# Table of formation energy, maximum zone-centre phonon frequency without LO shift and volume per atom for crystals of space group P4/mmm

The following formation energy, maximum zone-centre phonon frequency without LO shift and volume per atom of 12 crystals of space group P4/mmm come from calculations I ran in SevenNet with SevenNet-l3i5. The mean atomic mass needs no calculation. I derived it from the formula of each crystal.

\begin{tabular}{lrrrr}
\hline
crystal & formation energy (eV/atom) & max. phonon at Γ, no LO shift (cm⁻¹) & mean atomic mass (u) & volume per atom (Å³) \\
\hline
Ba2SnPbSe6 & -0.82 & 212.17 & 107.44 & 31.444 \\
ZnRu2Ge & -0.10 & 224.48 & 85.04 & 14.114 \\
NiRu & 0.16 & 233.04 & 79.88 & 12.342 \\
Rb2CdPbCl6 & -1.49 & 239.20 & 70.32 & 33.551 \\
Ni7Au & 0.06 & 255.92 & 75.98 & 11.734 \\
Al4Co15 & -0.12 & 324.99 & 52.21 & 11.649 \\
La6ZnGeC2 & -0.28 & 356.38 & 99.55 & 28.020 \\
Al2PtRh & -1.04 & 381.50 & 87.99 & 14.175 \\
HfVN2 & -1.37 & 406.04 & 64.36 & 10.544 \\
Ba3ZrSn2O9 & -2.54 & 667.43 & 58.98 & 14.930 \\
RuSnPb2O6 & -1.10 & 711.10 & 73.02 & 13.372 \\
ScNbPb2O6 & -2.22 & 713.03 & 64.83 & 13.932 \\
\hline
\end{tabular}

I see a general tendency for the maximum zone-centre phonon frequency without LO shift to decrease as the formation energy increases. The tendency does not hold for Ni7Au and Ba2SnPbSe6. Although Ni7Au has the higher formation energy, 0.06 eV/atom compared with −0.82 eV/atom, its maximum zone-centre phonon frequency without LO shift of 255.92 cm⁻¹ is higher than the 212.17 cm⁻¹ of Ba2SnPbSe6. Of all entries, ScNbPb2O6 shows the highest maximum zone-centre phonon frequency without LO shift (713.03 cm⁻¹) and Ba2SnPbSe6 the lowest (212.17 cm⁻¹). Mean maximum zone-centre phonon frequency without LO shift: 697.19 cm⁻¹ for the 3 crystals that contain oxygen, 292.64 cm⁻¹ for the rest.